Table of lattice parameter a and density for crystals of space group I-42d that contain sulfur

Calculations with LDA in SIESTA give the lattice parameter a and density of the 11 crystals of space group I-42d that contain sulfur listed below.

```
crystal  a (Å)  density (g/cm³)
NaAlS2   6.301            2.221
InAgS2   5.751            5.098
MgCdS2   5.660            3.644
AgGaS2   5.623            4.860
GaAuS2   5.566            6.681
AlAuS2   5.527            5.918
LiAlS2   5.494            2.134
SnS2     5.373            3.994
GaCuS2   5.246            4.564
AlCuS2   5.231            3.601
SiS2     5.209            2.536
```

For these crystals, the lattice parameter a and the density appear unrelated. The lattice parameter a hardly separates GaCuS2 from SiS2 (5.246 Å against 5.209 Å). Their densities, 4.564 g/cm³ and 2.536 g/cm³, differ clearly. The lattice parameter a ranges from 5.209 Å for SiS2 to 6.301 Å for NaAlS2.

As a rule, LDA gives slightly small volumes and hence slightly high densities.